# Films with (010) faces that contain tungsten: surface energy and mean nearest-neighbour distance

In this experiment 8 films with (010) faces that contain tungsten were calculated with PET-OMat-S in UPET, and their surface energy and mean nearest-neighbour distance are set out below.

| crystal | crystal structure | film | surface energy (J/m²) | mean nearest-neighbour distance (Å) |
|---|---|---|---|---|
| WMoSi3Ge(010) | Amm2 | 6.9 Å | 1.866 | 2.58 |
| W3Mo2(010) | Fmmm | 4.4 Å | 2.885 | 2.59 |
| ScWO4(010) | Cmmm | 10.4 Å | 0.706 | 2.01 |
| VW2CN2(010) | Amm2 | 7.1 Å | 2.569 | 2.08 |
| WMoSi2Ge2(010) | Cm | 8.2 Å | 2.122 | 2.60 |
| IrWO4(010) | Cmmm | 10.0 Å | 1.194 | 2.00 |
| NbW2(010) | Fmmm | 6.8 Å | 2.912 | 2.73 |
| Ta2WMo2(010) | Cm | 6.8 Å | 2.763 | 2.70 |

Of the crystals in the table, NbW2(010) has the largest mean nearest-neighbour distance, at 2.73 Å, and IrWO4(010) the smallest, at 2.00 Å. On the whole, the surface energy is higher where the mean nearest-neighbour distance is larger.

WMoSi3Ge(010) and VW2CN2(010) do not fit the pattern. With 2.58 Å, WMoSi3Ge(010) has a larger mean nearest-neighbour distance than VW2CN2(010) with 2.08 Å, yet the surface energy of WMoSi3Ge(010) (1.866 J/m²) is lower than that of VW2CN2(010) (2.569 J/m²). Similar values of mean nearest-neighbour distance need not imply similar values of surface energy: WMoSi3Ge(010) and W3Mo2(010) have 2.58 Å and 2.59 Å, but 1.866 J/m² and 2.885 J/m².